# Table of crystals that contain calcium with their volume per atom and effective electron mass

Here are 6 crystals that contain calcium with their volume per atom and effective electron mass. The values come from PBE+U calculations run in VASP. The mean atomic mass column comes straight from the formula, not from the calculations.

```
crystal     structure  volume per atom (Å³)  mean atomic mass (u)  electron mass (mₑ)
CaF2           rutile                16.335                    26                0.60
CaNb2O6         Fm-3m                13.772                    36                0.38
CaCdF4           Cmmm                16.279                    38                0.58
SrCaZr2O6      P4/mmm                14.361                    41                0.52
BaCaZrTiO6      F-43m                13.618                    41                0.62
SrCaHf2O6      P4/mmm                13.984                    58                0.50
```

The largest effective electron mass here belongs to BaCaZrTiO6, at 0.62 mₑ. The smallest effective electron mass belongs to CaNb2O6, at 0.38 mₑ. As far as this table goes, the effective electron mass doesn't follow the volume per atom in any consistent way.